**Computed minimum direct gaps across a set of crystals that contain barium**

Using VASP, the minimum direct gaps of the 10 crystals that contain barium collected in this table were computed with HSE06. Before these calculations, the structures had been relaxed with PBEsol. As for the mean atomic mass, it is fixed by the formula and does not depend on the calculations.

| crystal | structure | mean atomic mass (u) | minimum direct gap (eV) |
|---|---|---|---|
| BaSrZr2O6 | Amm2 | 50.34 | 5.2 |
| BaZr2PbO6 | I4mm | 62.30 | 5.0 |
| Ba2LaTaO6 | Pmm2 | 69.05 | 4.8 |
| BaSc2ZrO6 | P2_1/c | 41.45 | 4.7 |
| Ba2TiSnO6 | Fm-3m | 53.72 | 4.6 |
| CsBaI2Cl | Pmmm | 111.90 | 4.5 |
| Ba2NbAlO6 | Fm-3m | 49.05 | 4.5 |
| BaSrTiO4 | I4mm | 48.12 | 3.6 |
| BaLiH3 | cubic perovskite | 29.46 | 3.5 |
| BaZrSeO2 | P4/mmm | 67.90 | 3.0 |

- Here the mean atomic mass and the minimum direct gap appear to be largely unrelated.
- Despite nearly equal mean atomic mass (69.05 u for Ba2LaTaO6, 67.90 u for BaZrSeO2), these two crystals differ clearly in minimum direct gap (4.8 eV and 3.0 eV).
- The smallest minimum direct gap is found for BaZrSeO2 (3.0 eV), the largest minimum direct gap for BaSrZr2O6 (5.2 eV).